The table below lists the calculated density and mean nearest-neighbour distance of 9 crystals that contain palladium. All values were obtained with PET-OMAD-S in UPET 0.3.1.

\begin{tabular}{lrr}
\hline
crystal & density (g/cm³) & mean nearest-neighbour distance (Å) \\
\hline
Pd2Pt3 (C2/m) & 17.9 & 2.733 \\
Ag9Pd5 (P3m1) & 11.3 & 2.787 \\
CuAuPdSn2 (P3m1) & 10.8 & 2.633 \\
Ti2Pd3MoGe3 (Amm2) & 8.9 & 2.527 \\
Pd2Si (antifluorite) & 8.9 & 2.447 \\
PdPtAs4 (P-1) & 8.4 & 2.426 \\
CuPd5As2P2 (Fmm2) & 7.7 & 2.368 \\
LaGa2Pd (Cmmm) & 7.7 & 2.694 \\
FePdSi4 (R-3m) & 5.4 & 2.303 \\
\hline
\end{tabular}

As a rule, though not without exceptions, a higher density goes along with a larger mean nearest-neighbour distance in this set. Compare Pd2Si with LaGa2Pd. The density is higher for Pd2Si (8.9 g/cm³ against 7.7 g/cm³), but the mean nearest-neighbour distance of Pd2Si is smaller (2.447 Å against 2.694 Å). Among these crystals, Pd2Pt3 has the highest density at 17.9 g/cm³, while FePdSi4 has the lowest at 5.4 g/cm³.